### Computed gap between filled and empty levels and defect formation energy of point defects in crystals that contain nitrogen

For 14 point defects in crystals that contain nitrogen, we calculated gap between filled and empty levels and defect formation energy with PBEsol as implemented in VASP 6.6.1, and the results are collected below.

```
crystal,crystal structure,defect,gap between filled and empty levels (eV),defect formation energy (eV)
Si2GeN4,P2_1/m,"Si vacancy (site 2 of 2), cell of 41 atoms",0.0,11.93
Ga2InN3,Cm,"Ga vacancy (site 1 of 4), cell of 23 atoms",0.0,7.59
Y2InN3,I4/mmm,"In interstitial, cell of 31 atoms",0.0,7.14
AlBN2,P-4m2,"Al vacancy, cell of 63 atoms",0.0,7.02
InN,wurtzite,"C interstitial, cell of 37 atoms",0.0,4.21
Y2Sc3N5,C2/m,"N vacancy (site 3 of 3), cell of 29 atoms",0.0,3.23
Ga5InN6,P3m1,"N vacancy (site 1 of 6), cell of 35 atoms",0.0,3.14
ScInN2,I4_1/amd,"N vacancy, cell of 31 atoms",0.0,2.27
ScIn3N4,Pm-3m,"N vacancy (next to 4 In and 2 Sc), cell of 31 atoms",0.0,1.92
GaAl3N4,P3m1,"Ga-on-Al antisite (site 1 of 3), +3% biaxial strain in the (0001) plane, cell of 32 atoms",2.8,1.74
Sc3GaIn3N7,R3m,"N vacancy (site 2 of 7), cell of 41 atoms",0.0,1.30
Ca2MgCdI2N2,Cmm2,"Mg-on-Cd antisite, cell of 32 atoms",0.6,-1.30
Al2GaIn3N6,Cm,"Al-on-In antisite (site 1 of 2), cell of 36 atoms",0.8,-3.21
Sc3In2N5,Immm,"Sc-on-In antisite, cell of 30 atoms",1.1,-4.48
```

The defect formation energy runs from -4.48 eV for the Sc-on-In antisite in Sc3In2N5 up to 11.93 eV for the Si vacancy in Si2GeN4. If you compare crystals two at a time, the one with the higher defect formation energy mostly has the smaller gap between filled and empty levels. The tendency does not hold for the Ga-on-Al antisite in GaAl3N4 compared with the Mg-on-Cd antisite in Ca2MgCdI2N2. Although the defect formation energy of the Ga-on-Al antisite in GaAl3N4 is higher, at 1.74 eV against -1.30 eV, its gap between filled and empty levels of 2.8 eV is larger than the 0.6 eV of the Mg-on-Cd antisite in Ca2MgCdI2N2. All defects here are neutral. Their energies refer to atoms exchanged with the pure elements.